# Table: bulk modulus, longitudinal speed of sound and mean nearest-neighbour distance for crystals that contain aluminium

For 12 crystals that contain aluminium I calculated the bulk modulus, longitudinal speed of sound and mean nearest-neighbour distance with PET-OMat-S, using UPET 0.3.1, and the following table sets out the results.

| crystal | structure | bulk modulus (GPa) | longitudinal speed of sound (km/s) | mean nearest-neighbour distance (Å) |
|---|---|---|---|---|
| Al2GaTe3 | C2/m | 46 | 3.799 | 2.8662 |
| MnAlNiAu | Pmmm | 115 | 4.234 | 2.6838 |
| AlCu2Ag | P2/m | 116 | 4.552 | 2.6694 |
| Al4Cu5Ir | C2/m | 121 | 4.689 | 2.4627 |
| MnAl2W | P4/mmm | 137 | 5.279 | 2.7367 |
| AlFe2Sn | Heusler | 149 | 5.633 | 2.5957 |
| Al6Ni2PtRh3 | P4mm | 177 | 5.743 | 2.5621 |
| Al5CoNi2PtRu | Amm2 | 172 | 5.820 | 2.5147 |
| Al4CoRh | R-3m | 117 | 5.901 | 2.4523 |
| Ba2TaAlO6 | Fm-3m | 162 | 6.191 | 2.1711 |
| CrAlFe2 | Heusler | 193 | 6.930 | 2.4507 |
| Sc2AlN3 | C2/m | 209 | 9.711 | 2.1387 |

I find the largest mean nearest-neighbour distance for Al2GaTe3, at 2.8662 Å, and the smallest for Sc2AlN3, at 2.1387 Å. As a rough rule, the larger the mean nearest-neighbour distance, the lower the longitudinal speed of sound, with some exceptions. Not every pair fits. For MnAl2W and AlCu2Ag the mean nearest-neighbour distance is 2.7367 Å and 2.6694 Å, the longitudinal speed of sound 5.279 km/s and 4.552 km/s, so MnAl2W has the higher longitudinal speed of sound in spite of its larger mean nearest-neighbour distance.